We computed maximum atomic spin moment and maximum gap near the Fermi level with B3PW91 in VASP for 15 point defects in crystals that contain oxygen, and the table gives the results. The crystal structures had been relaxed beforehand, using r2SCAN.

| crystal | crystal structure | defect | max. spin moment of an atom (μB) | max. gap near the Fermi level (eV) |
|---|---|---|---|---|
| In2Si2O7 | Fd-3m | Ga-doped, cell of 44 atoms | 0.1 | 2.967 |
| InCuO2 | R-3m | P-doped, cell of 28 atoms | 0.1 | 1.268 |
| LiTaO3 | R3c | Pb-doped, cell of 40 atoms | 0.2 | 3.459 |
| ScVO4 | I4_1/amd | Hf-doped, cell of 48 atoms | 0.2 | 3.583 |
| Mg3ZnGe2O8 | R-3m | In-doped, cell of 28 atoms | 0.2 | 3.012 |
| LiNbO2 | P6_3/mmc | B-doped, cell of 32 atoms | 0.3 | 0.283 |
| CaGe2O5 | Pbam | In-doped, cell of 32 atoms | 0.3 | 3.378 |
| CaTaAlO5 | C2/c | Hg-doped, cell of 32 atoms | 0.3 | 3.325 |
| Li3TaO4 | I-43m | Mg-doped, cell of 32 atoms | 0.4 | 4.465 |
| LiNbO3 | R3c | Ga-doped, cell of 40 atoms | 0.5 | 2.651 |
| HfWO5 | Cc | Ta-doped, cell of 28 atoms | 0.6 | 2.113 |
| LiO | P6_3/mmc | Fe-doped, cell of 72 atoms | 0.7 | 1.178 |
| V2O5 | C2/c | Mo-doped, cell of 42 atoms | 0.8 | 1.560 |
| La2O3 | P-3m1 | Ti-doped, cell of 45 atoms | 0.8 | 3.530 |
| Mg2VO3 | Immm | V vacancy, cell of 47 atoms | 2.6 | 2.393 |

Looking at the maximum gap near the Fermi level, Mg-doped Li3TaO4 sits at the top with 4.465 eV, while B-doped LiNbO2 is at the bottom with 0.283 eV. For these crystals, the maximum atomic spin moment does not follow the maximum gap near the Fermi level in any consistent way. The 3 crystals that contain tantalum have a mean maximum gap near the Fermi level of 3.750 eV, and the others one of 2.326 eV.